Computed mean nearest-neighbour distance, minimum direct gap, surface energy and electron affinity of films with (11-20) faces that contain nitrogen

The table lists mean nearest-neighbour distance, minimum direct gap, surface energy and electron affinity for 6 films with (11-20) faces that contain nitrogen, calculated at the PBEsol level with VASP.

| crystal | crystal structure | film | mean nearest-neighbour distance (Å) | minimum direct gap (eV) | surface energy (J/m²) | electron affinity (eV) |
|---|---|---|---|---|---|---|
| CdSiN2(11-20) | R3m | 9.4 Å | 1.82 | 0.4 | 0.4 | 4.69 |
| In2AsN(11-20) | R3m | 7.7 Å | 2.25 | 0.5 | 0.4 | 4.50 |
| AlBAsN(11-20) | R3m | 8.1 Å | 1.73 | 0.9 | 1.2 | 4.27 |
| Al3InN4(11-20) | P3m1 | 8.0 Å | 1.88 | 1.4 | 1.8 | 3.98 |
| Y2ScInN4(11-20) | R-3m | 6.7 Å | 2.15 | 1.0 | 2.1 | 2.60 |
| AlBN2(11-20) | P3m1 | 8.6 Å | 1.59 | 2.7 | 1.1 | 2.46 |

A larger minimum direct gap generally goes with a smaller electron affinity across these crystals. Compare Al3InN4(11-20) with Y2ScInN4(11-20): the minimum direct gap is 1.4 eV against 1.0 eV, while the electron affinity is 3.98 eV against 2.60 eV, so the electron affinity of Al3InN4(11-20) is larger despite its larger minimum direct gap. For the 3 crystals that contain aluminium, the mean minimum direct gap comes to 1.7 eV, while the other crystals give 0.6 eV. The minimum direct gap of AlBN2(11-20), 2.7 eV, is the largest minimum direct gap listed, while that of CdSiN2(11-20), 0.4 eV, is the smallest minimum direct gap.